# Crystals that contain tantalum with their calculated mean nearest-neighbour distance and density

This table gives calculated mean nearest-neighbour distance and density for 12 crystals that contain tantalum. The method is PBE, and the calculations were done in VASP. Unlike the other columns, the mean atomic mass needs no calculation. The formula fixes it.

| crystal | structure | mean nearest-neighbour distance (Å) | mean atomic mass (u) | density (g/cm³) |
|---|---|---|---|---|
| TaW3O8 | Cmmm | 2.0075 | 71.7 | 10.31 |
| TaBi2SbO8 | Immm | 2.0524 | 70.7 | 8.01 |
| TaVCN | P3m1 | 2.1504 | 64.5 | 10.51 |
| Ta2C | Fd-3m | 2.1871 | 124.6 | 14.75 |
| TaNbN2 | Amm2 | 2.2054 | 75.5 | 11.67 |
| ZrTa4C5 | R-3m | 2.2488 | 87.5 | 12.59 |
| TiTaAlC | R3m | 2.3250 | 67.0 | 7.76 |
| Ta2SiC | P4/mmm | 2.4158 | 100.5 | 11.77 |
| Ta3SbSe10 | P4mm | 2.4652 | 103.9 | 3.88 |
| TaMo3As4 | Fmm2 | 2.5768 | 96.1 | 9.56 |
| TaRu11 | R32 | 2.6498 | 107.7 | 12.67 |
| LaCeTa2Te2 | P4mm | 3.0313 | 149.4 | 8.39 |

Among these crystals, LaCeTa2Te2 has the largest mean nearest-neighbour distance (3.0313 Å) and TaW3O8 the smallest mean nearest-neighbour distance (2.0075 Å). As a rule here, the mean nearest-neighbour distance is larger in crystals whose mean atomic mass is higher. Ta2C and TaMo3As4 go against this. Although Ta2C has the higher mean atomic mass of the two (124.6 u and 96.1 u), its mean nearest-neighbour distance of 2.1871 Å is smaller than the 2.5768 Å of TaMo3As4. TaW3O8 and TaVCN form a further exception. For TaW3O8 the mean atomic mass is 71.7 u and for TaVCN it is 64.5 u, so TaW3O8 has the higher mean atomic mass. Even so, the mean nearest-neighbour distance of TaW3O8, 2.0075 Å, is smaller than that of TaVCN, 2.1504 Å.